We ran MS2 calculations in VASP 6.6.1 for 6 sheets that contain sulfur and report their band gap and ionisation energy in the following table. The relaxation of the structures was carried out with PBE+D3(BJ), before the calculations reported here.

```
crystal	form	band gap (eV)	ionisation energy (eV)
MoSeS	2 layers	1.03	4.780
WMoSe2S2	single layer	1.61	5.575
MoS2	turned 180°, S over a hollow	1.33	5.611
WS2	single layer	1.98	5.809
PtSnS4	single layer	1.58	6.347
ZrS2	5 layers	1.06	6.476
```

We see no clear connection between the band gap and the ionisation energy among these crystals. ZrS2 has the highest ionisation energy in the table, 6.476 eV, and MoSeS the lowest, 4.780 eV. For the 3 entries that contain molybdenum, the ionisation energy averages 5.322 eV. The remaining entries average 6.211 eV.